The table lists the distance to the site's neighbours, change in volume per atom, gap between filled and empty levels and substitution energy of 9 iron-doped crystals, calculated with r2SCAN in VASP.

```
crystal    crystal structure                      defect  mean distance to neighbours (Å)  change in volume (%)  gap between filled and empty levels (eV)  substitution energy (eV)
SiC                   P6_3mc  Fe-doped, cell of 32 atoms                            1.905                   0.2                                       0.8                      3.81
AlN              zinc blende  Fe-doped, cell of 54 atoms                            1.955                   0.4                                       2.0                      3.61
MnAl2O4               spinel  Fe-doped, cell of 56 atoms                            1.981                  -0.3                                       0.0                      1.72
Si5SnC6                 P31m  Fe-doped, cell of 36 atoms                            2.010                   0.8                                       0.0                      3.57
Ba2HfTiO6              Fm-3m  Fe-doped, cell of 40 atoms                            2.016                  -1.6                                       0.0                      8.19
AgGaS2                 I-42d  Fe-doped, cell of 32 atoms                            2.274                  -0.3                                       0.8                      1.00
SnS2                I4_1/amd  Fe-doped, cell of 24 atoms                            2.349                  -2.8                                       0.5                      0.94
InP              zinc blende  Fe-doped, cell of 32 atoms                            2.366                  -1.6                                       0.6                      1.34
GaAs             zinc blende  Fe-doped, cell of 32 atoms                            2.427                  -0.1                                       0.4                      1.63
```

On the whole, a larger distance to the site's neighbours goes with a lower substitution energy. The tendency does not hold for Fe-doped Ba2HfTiO6 and Fe-doped AlN. Although Fe-doped Ba2HfTiO6 has a larger distance to the site's neighbours (2.016 Å, compared with 1.955 Å), its substitution energy is higher: 8.19 eV against 3.61 eV.

Fe-doped GaAs and Fe-doped AgGaS2 form a second exception: Fe-doped GaAs has the larger distance to the site's neighbours (2.427 Å against 2.274 Å), yet its substitution energy is higher (1.63 eV against 1.00 eV). No crystal here exceeds Fe-doped GaAs in distance to the site's neighbours, and none falls below Fe-doped SiC. Fe-doped Si5SnC6 and Fe-doped Ba2HfTiO6 have nearly the same distance to the site's neighbours, 2.010 Å and 2.016 Å, but clearly different substitution energy: 3.57 eV against 8.19 eV.